**Calculated formation energy, density of states near the Fermi level and Fermi velocity for crystals that contain aluminium**

Calculations with PBEsol in VASP gave the formation energy, density of states near the Fermi level and Fermi velocity of 6 crystals that contain aluminium shown in the table. Mean atomic mass is derived from the formula, not from the calculations.

```
crystal   structure  formation energy (eV/atom)  mean atomic mass (u)  DOS within 0.2 eV of the Fermi level (states/eV per atom)  mean Fermi velocity (×10⁵ m/s)
CaAlSi        P-6m2                     -0.4026                 31.72                                                        0.3                           6.632
ZnAl      CsCl type                      0.1252                 46.18                                                        0.4                          16.686
AlCuAg         Pmmm                      0.2579                 66.13                                                        0.3                           9.178
Al3Ir         P-6m2                     -0.2938                 68.29                                                        0.4                           5.942
AlWAs          I4mm                     -0.1545                 95.25                                                        0.2                           4.224
AlNiAgPt      F-43m                     -0.3447                 97.16                                                        0.5                           5.901
```

Fermi velocity: maximum 16.686 ×10⁵ m/s for ZnAl, minimum 4.224 ×10⁵ m/s for AlWAs. The data show a general tendency for mean atomic mass to fall as Fermi velocity rises. The tendency does not hold for ZnAl compared with CaAlSi. Although ZnAl has the higher Fermi velocity (16.686 ×10⁵ m/s, against 6.632 ×10⁵ m/s for CaAlSi), its mean atomic mass of 46.18 u is higher than the 31.72 u of CaAlSi.